# Computed band gap on the k-point mesh, maximum atomic spin moment and volume per atom across crystals of space group Ima2

For 10 crystals of space group Ima2, I calculated band gap on the k-point mesh, maximum atomic spin moment and volume per atom with PBE+U in VASP 6.6.1, and the table collects them. Gaps under 0.1 eV are given as zero.

```
crystal     gap on the k-point mesh (eV)  max. spin moment of an atom (μB)  volume per atom (Å³)
BaNa4GdSi8                           0.0                              7.04                 24.25
Na2GdSi4                             0.0                              7.00                 22.02
MnCrCd2O5                            0.0                              4.15                 12.85
Ca2VMnO5                             0.0                              4.10                 13.12
Ba2MnInO5                            0.0                              3.94                 16.06
Ta2CdFeO7                            2.0                              3.77                 13.01
Na2ZnCoF7                            1.3                              3.26                 13.09
Li2CrHgF7                            1.9                              2.90                 12.76
Sr2CrGaO5                            2.1                              2.90                 13.79
Ca2VInO5                             0.4                              1.86                 13.59
```

Of all entries, BaNa4GdSi8 shows the largest maximum atomic spin moment, 7.04 μB, and Ca2VInO5 the smallest, 1.86 μB. Mostly, the crystals with a larger band gap on the k-point mesh show a smaller maximum atomic spin moment. Compare Ta2CdFeO7 with Ca2VInO5: Ta2CdFeO7 has the larger band gap on the k-point mesh, 2.0 eV against 0.4 eV, while its maximum atomic spin moment of 3.77 μB is larger than the 1.86 μB of Ca2VInO5. If you take the 3 crystals that contain sodium, their maximum atomic spin moment averages 5.77 μB, while the rest come to 3.37 μB.